The band gap and ionisation energy of 9 films with (11-20) faces were computed with r2SCAN+D3(BJ)-ATM in the unnamed plane-wave code. The table collects the results. Before these calculations, the structures were relaxed with PBE.

| crystal | crystal structure | film | band gap (eV) | ionisation energy (eV) |
|---|---|---|---|---|
| AlIn4Sb3N2(11-20) | R3m | 6.2 Å | 0.1 | 4.756 |
| Ge3Sn(11-20) | R3m | 6.4 Å, H-capped | 1.2 | 4.810 |
| AlInAs2(11-20) | R3m | 6.3 Å | 0.7 | 5.399 |
| Zn2Hg3Te3Se2(11-20) | R3m | 8.9 Å | 1.2 | 5.459 |
| Ga5As4P(11-20) | R3m | 4.0 Å | 1.9 | 5.549 |
| Al2Ga3AsP4(11-20) | R3m | 5.9 Å | 0.7 | 5.712 |
| ZnHg2SeS2(11-20) | P3m1 | 4.2 Å | 1.8 | 5.972 |
| MgZn3Se2S2(11-20) | P3m1 | 10.0 Å | 2.7 | 6.155 |
| CsKPtBr3Cl3(11-20) | R3m | 11.2 Å | 1.9 | 6.954 |

Where the ionisation energy is higher, the band gap is usually larger too. An exception is Al2Ga3AsP4(11-20). Its ionisation energy is higher than that of Ge3Sn(11-20) (5.712 eV against 4.810 eV), but its band gap is smaller: 0.7 eV against 1.2 eV.